Table of maximum atomic spin moment, substitution energy and maximum gap near the Fermi level for bismuth-doped crystals

The following 10 bismuth-doped crystals were calculated with PBEsol in the unnamed plane-wave code, and the table gives their maximum atomic spin moment, substitution energy and maximum gap near the Fermi level.

```
crystal   crystal structure                             defect  max. spin moment of an atom (μB)  substitution energy (eV)  max. gap near the Fermi level (eV)
GeNi2O4              spinel         Bi-doped, cell of 28 atoms                              1.54                       1.2                                 0.5
TiSiO4                   C2         Bi-doped, cell of 36 atoms                              0.23                       7.6                                 3.0
MgZn2Te3               Imm2         Bi-doped, cell of 30 atoms                              0.26                       2.1                                 0.8
SiO2                 P3_221         Bi-doped, cell of 27 atoms                              0.24                       7.3                                 4.3
MgSe              rock salt         Bi-doped, cell of 54 atoms                              0.29                       3.8                                 0.8
MgVO3                  Cmcm         Bi-doped, cell of 40 atoms                              0.77                       4.0                                 1.3
SbS2                      –  Bi-doped, sheet, cell of 30 atoms                              0.18                       1.6                                 0.7
GeS2                   Fdd2         Bi-doped, cell of 36 atoms                              0.20                       1.4                                 1.5
MnNiF4                 Cmmm         Bi-doped, cell of 24 atoms                              4.10                       0.1                                 0.6
CaWO4                I4_1/a         Bi-doped, cell of 48 atoms                              0.14                       6.5                                 3.6
```

A larger maximum gap near the Fermi level mostly goes with a higher substitution energy in this set. A counterexample is Bi-doped GeS2 against Bi-doped MgSe: its maximum gap near the Fermi level is larger (1.5 eV against 0.8 eV), but its substitution energy of 1.4 eV is lower than the 3.8 eV of Bi-doped MgSe.

The highest substitution energy in the table belongs to Bi-doped TiSiO4 (7.6 eV), the lowest to Bi-doped MnNiF4 (0.1 eV). For the 5 crystals in the table that contain oxygen, the substitution energy averages 5.3 eV. The remaining crystals average 1.8 eV.

All defects are treated as neutral, with energies for atoms exchanged with the pure elements.